**Films with (010) faces: density of states near the Fermi level, mean nearest-neighbour distance, work function and surface energy**

The following table gives calculated density of states near the Fermi level, mean nearest-neighbour distance, work function and surface energy for 7 films with (010) faces. The calculations used PW91 and were carried out with SIESTA 5.4.2.

| crystal | crystal structure | film | DOS within 0.2 eV of the Fermi level (states/eV per atom) | mean nearest-neighbour distance (Å) | work function (eV) | surface energy (J/m²) |
|---|---|---|---|---|---|---|
| RuWO4(010) | Cmmm | 13.7 Å | 0.492 | 1.962 | 5.14 | 0.992 |
| CoAuSi2(010) | Pmn2_1 | 5.5 Å | 0.794 | 2.346 | 4.86 | 1.336 |
| PtIrSi2(010) | P2_1/m | 7.1 Å | 0.456 | 2.377 | 4.73 | 1.960 |
| NiIrGe2(010) | P2_1/m | 3.6 Å | 0.661 | 2.395 | 4.67 | 1.226 |
| V3Ga(010) | Cmmm | 6.2 Å | 1.226 | 2.575 | 4.24 | 1.893 |
| AlMo3(010) | Immm | 6.6 Å | 0.919 | 2.654 | 4.51 | 2.505 |
| YPt(010) | Pnma | 6.7 Å | 0.559 | 2.851 | 3.24 | 1.450 |

YPt(010) shows the largest mean nearest-neighbour distance in the set, 2.851 Å, while RuWO4(010) shows the smallest, 1.962 Å. The mean nearest-neighbour distance and the work function broadly move in opposite directions: where the mean nearest-neighbour distance is larger, the work function is usually smaller. The tendency does not hold for AlMo3(010) and V3Ga(010). Although the mean nearest-neighbour distance of AlMo3(010) is larger (2.654 Å compared with 2.575 Å), its work function, 4.51 eV, is larger than that of V3Ga(010), 4.24 eV.